Volume per atom and density across crystals with the cubic Laves structure

Below are 8 crystals with the cubic Laves structure with their volume per atom and density, calculated with PET-OMAD-S using UPET. Mean atomic masses were taken from the formulas rather than calculated.

```json
[
  {"crystal": "SrPt2", "volume per atom (Å³)": 19.410, "mean atomic mass (u)": 159, "density (g/cm³)": 13.63},
  {"crystal": "YIr2", "volume per atom (Å³)": 17.514, "mean atomic mass (u)": 158, "density (g/cm³)": 14.96},
  {"crystal": "KSb2", "volume per atom (Å³)": 30.829, "mean atomic mass (u)": 94, "density (g/cm³)": 5.07},
  {"crystal": "HfV2", "volume per atom (Å³)": 15.672, "mean atomic mass (u)": 93, "density (g/cm³)": 9.90},
  {"crystal": "LuAl2", "volume per atom (Å³)": 18.817, "mean atomic mass (u)": 76, "density (g/cm³)": 6.73},
  {"crystal": "NbCr2", "volume per atom (Å³)": 13.525, "mean atomic mass (u)": 66, "density (g/cm³)": 8.06},
  {"crystal": "ZrCr2", "volume per atom (Å³)": 14.593, "mean atomic mass (u)": 65, "density (g/cm³)": 7.40},
  {"crystal": "ScNi2", "volume per atom (Å³)": 13.169, "mean atomic mass (u)": 54, "density (g/cm³)": 6.82}
]
```

KSb2 has the largest volume per atom in the table, at 30.829 Å³. ScNi2 has the smallest volume per atom, at 13.169 Å³. Crystals with a higher mean atomic mass tend to have a larger volume per atom as well. SrPt2 and KSb2 go against this. SrPt2 has the higher mean atomic mass (159 u against 94 u), yet its volume per atom is smaller (19.410 Å³ against 30.829 Å³). The mean atomic mass of KSb2 (94 u) is close to that of HfV2 (93 u). Their volume per atom, however, differs clearly, at 30.829 Å³ against 15.672 Å³.